For 9 crystals that contain magnesium, band gap, density and mean nearest-neighbour distance were computed with LAK, using VASP, and are collected below. For reference, the mean atomic mass is read off the formula rather than calculated.

```
crystal          band gap (eV)  density (g/cm³)  mean nearest-neighbour distance (Å)  mean atomic mass (u)
La3MgO (Pm-3m)             0.0             5.35                                2.823                 91.41
MgPbS2 (P4/mmm)            0.4             5.16                                2.873                 73.91
MgCdSe2 (P3m1)             2.1             4.29                                2.617                 73.66
Mg4Te3S (Cm)               2.6             3.40                                2.644                 64.01
Mg5Pb (R32)                0.0             3.84                                3.194                 54.79
Mg4Se3O (Pm-3m)            2.2             3.97                                2.636                 43.77
MgSnO2 (P2_1/m)            2.5             4.31                                2.030                 43.75
Na2MgS2 (P-4m2)            3.6             1.85                                2.620                 26.88
LiMg (WC type)             0.0             1.23                                3.102                 15.62
```

The largest mean nearest-neighbour distance in the table belongs to Mg5Pb (3.194 Å), the smallest mean nearest-neighbour distance to MgSnO2 (2.030 Å). On the whole, band gap and mean nearest-neighbour distance move in opposite directions. Where the band gap is larger, the mean nearest-neighbour distance is mostly smaller. An exception is Mg4Te3S against MgCdSe2. Its band gap is larger (2.6 eV against 2.1 eV), yet its mean nearest-neighbour distance is larger (2.644 Å against 2.617 Å).